Listed below are density, electronic permittivity and maximum zone-centre phonon frequency without LO shift for 13 crystals that contain hafnium. None of the values is measured, since all come from PBEsol calculations in the unnamed plane-wave code.

| crystal | structure | density (g/cm³) | electronic relative permittivity | max. phonon at Γ, no LO shift (cm⁻¹) |
|---|---|---|---|---|
| HfO2 | Pca2_1 | 10.57 | 5.13 | 726 |
| Hf2SN2 | P6_3/mmc | 9.94 | 8.96 | 625 |
| ZrHfO4 | P4/mmm | 8.59 | 5.62 | 684 |
| HfTiO4 | P4/mmm | 8.10 | 7.69 | 698 |
| BaSrHf2O6 | Imm2 | 8.07 | 4.62 | 804 |
| HfGeO4 | Pmn2_1 | 7.97 | 4.80 | 799 |
| SrHfO3 | R-3c | 7.71 | 4.47 | 812 |
| HfZnGa2N4 | I-42m | 7.42 | 6.53 | 727 |
| ZrHfSn2O6 | P4/mmm | 7.17 | 7.76 | 769 |
| HfTiO4 | Cm | 6.09 | 4.90 | 869 |
| HfSi3Ge2N8 | Pm | 5.15 | 5.19 | 1054 |
| HfSi4GeN8 | Pm | 4.82 | 5.02 | 1060 |
| HfSi7C8 | Pm | 4.46 | 8.61 | 880 |

The maximum zone-centre phonon frequency without LO shift ranges from 625 cm⁻¹ for Hf2SN2 to 1060 cm⁻¹ for HfSi4GeN8. Where the maximum zone-centre phonon frequency without LO shift is higher, the density is usually lower.

The trend does not hold for BaSrHf2O6 relative to HfZnGa2N4. The maximum zone-centre phonon frequency without LO shift is higher for BaSrHf2O6 (804 cm⁻¹) than for HfZnGa2N4 (727 cm⁻¹). The density of BaSrHf2O6 (8.07 g/cm³) is nonetheless higher than that of HfZnGa2N4 (7.42 g/cm³). HfO2 and HfZnGa2N4 have nearly the same maximum zone-centre phonon frequency without LO shift, 726 cm⁻¹ and 727 cm⁻¹. Their densities differ clearly, at 10.57 g/cm³ and 7.42 g/cm³. A mean maximum zone-centre phonon frequency without LO shift of 998 cm⁻¹ is found for the 3 crystals that contain silicon. The other crystals give a mean of 751 cm⁻¹. Not every crystal considered here is known to be producible. Calculations of this type cannot decide that question, and some of the crystals exist only in theory.